Crystals that contain oxygen: band gaps

For 10 crystals that contain oxygen, I give the band gaps below. These are calculated values, obtained with PBEsol as implemented in Quantum ESPRESSO. I used structures that had already been relaxed with PBE+D3(BJ). The mean atomic mass needs no calculation. It is fixed by the formula. I cannot tell from these calculations whether all the crystals listed can be made. Some of them exist only on paper.

```
crystal	structure	mean atomic mass (u)	band gap (eV)
SbOF	P2_1/c	52	2.892
ZrGePb2O6	I4mm	67	2.516
ZrGePb2O6	Pmm2	67	2.128
ZrGePb2O6	Amm2	67	2.097
CrO3	Ama2	25	1.944
TaVO5	P2_1/m	45	1.776
WO3	Cmcm	58	0.683
WMoO4	P-6m2	57	0.432
LiTi3O6	P-3m1	25	0.000
AuO2	Cmcm	76	0.000
```

The 3 crystals that contain lead have a mean band gap of 2.247 eV. The others average 1.104 eV. There is no evident trend connecting the band gap with the mean atomic mass in these data.